Here you will find 17 films with (10-11) faces, each with its mean nearest-neighbour distance and surface energy as calculated in MACE 0.3.16 at the MACE-MPA-0 level.

| crystal | crystal structure | film | mean nearest-neighbour distance (Å) | surface energy (J/m²) |
|---|---|---|---|---|
| Pt3Ru2(10-11) | R-3m | 7.0 Å | 2.633 | 2.27 |
| Pd4Mo(10-11) | R-3m | 9.5 Å | 2.680 | 1.70 |
| NiCu4(10-11) | R-3m | 8.6 Å | 2.481 | 1.66 |
| Sc2O3(10-11) | R-3c | 8.8 Å | 2.005 | 1.66 |
| Ti2O3(10-11) | R-3c | 6.3 Å | 1.904 | 1.26 |
| TiO(10-11) | P-62m | 7.1 Å | 1.972 | 1.19 |
| Co2PdSi6(10-11) | P-3m1 | 6.2 Å | 2.302 | 1.19 |
| Li2SnN2(10-11) | P-3m1 | 10.0 Å | 2.018 | 1.09 |
| Al4Ni(10-11) | R-3m | 7.3 Å | 2.490 | 1.08 |
| AlCu(10-11) | R-3m | 7.2 Å | 2.476 | 0.95 |
| Ni3S2(10-11) | R32 | 4.1 Å | 2.232 | 0.79 |
| Y2TeO6(10-11) | R-3 | 19.5 Å | 1.992 | 0.76 |
| LiNbO3(10-11) | R-3 | 8.7 Å | 1.905 | 0.68 |
| NaNbO3(10-11) | R-3 | 13.4 Å | 1.989 | 0.61 |
| In2Ag(10-11) | P-3m1 | 10.7 Å | 2.885 | 0.47 |
| BaSi2(10-11) | P6/mmm | 17.3 Å | 2.708 | 0.37 |
| GeSb2Te4(10-11) | R-3m | 7.5 Å | 2.842 | 0.16 |

- Pt3Ru2(10-11) has the highest surface energy in the table, at 2.27 J/m², and GeSb2Te4(10-11) the lowest, at 0.16 J/m².
- Knowing the mean nearest-neighbour distance of a crystal in this table tells you little about its surface energy.
- Take Sc2O3(10-11) and NaNbO3(10-11): their mean nearest-neighbour distance hardly differs (2.005 Å versus 1.989 Å), yet their surface energy is 1.66 J/m² and 0.61 J/m².